## Results for point defects in crystals that contain strontium: maximum atomic spin moment and maximum gap near the Fermi level

What follows is a table of 6 point defects in crystals that contain strontium together with their maximum atomic spin moment and maximum gap near the Fermi level, each value calculated with LAK in VASP 6.6.1. Structural relaxation was carried out earlier with r2SCAN, and the relaxed structures served as input for these calculations.

\begin{tabular}{lrrrr}
\hline
crystal & crystal structure & defect & max. spin moment of an atom (μB) & max. gap near the Fermi level (eV) \\
\hline
SrTiO3 & I4/mcm & 16.7\% N & 0.58 & 0.94 \\
SrMg2N2 & P4mm & C-doped, cell of 40 atoms & 0.32 & 1.02 \\
SrWO4 & I4\_1/a & 12.5\% N & 0.55 & 2.58 \\
SrMoO4 & I4\_1/a & Sr vacancy, cell of 23 atoms & 0.52 & 3.15 \\
SrCl2 & fluorite & Sr vacancy, cell of 23 atoms & 0.15 & 5.72 \\
Sr3P2O8 & R-3m & Sr vacancy (6-fold site), cell of 51 atoms & 0.13 & 6.46 \\
\hline
\end{tabular}

As a broad tendency, the crystals with a larger maximum atomic spin moment are the ones with a smaller maximum gap near the Fermi level, though not in every case. The tendency does not hold for SrWO4 with 12.5% N and C-doped SrMg2N2. Here the crystal with the larger maximum atomic spin moment is SrWO4 with 12.5% N (0.55 μB against 0.32 μB), but the maximum gap near the Fermi level of SrWO4 with 12.5% N (2.58 eV) is larger than that of C-doped SrMg2N2 (1.02 eV). Among all entries, the Sr vacancy in Sr3P2O8 shows the largest maximum gap near the Fermi level and SrTiO3 with 16.7% N the smallest maximum gap near the Fermi level, with values of 6.46 eV and 0.94 eV respectively.